Calculations with LDA+U in VASP gave the band gap and effective hole mass shown below for 6 crystals that contain tellurium. Structural relaxation was done separately, with PBEsol, prior to these calculations. The mean atomic mass is not a calculated result. It follows from the chemical formula.

```
crystal	mean atomic mass (u)	band gap (eV)	hole mass (mₑ)
GeTeO4 (Cmmm)	44.04	0.47	0.552
SnTeO4 (Cmmm)	51.72	0.62	0.612
SrMoTeO6 (P312)	45.24	1.37	1.547
Sr3TeO6 (R-3)	48.65	3.21	1.918
TiTeO4 (Cmmm)	39.91	1.07	2.050
SrMnTeO6 (P312)	40.68	2.23	2.872
```

Most crystals with a larger band gap also show a larger effective hole mass. The tendency does not hold for SrMoTeO6 and TiTeO4. Although SrMoTeO6 has the larger band gap, 1.37 eV against 1.07 eV, its effective hole mass of 1.547 mₑ is smaller than the 2.050 mₑ of TiTeO4. For the 3 crystals that contain strontium, the mean band gap is 2.27 eV, compared with 0.72 eV for the others.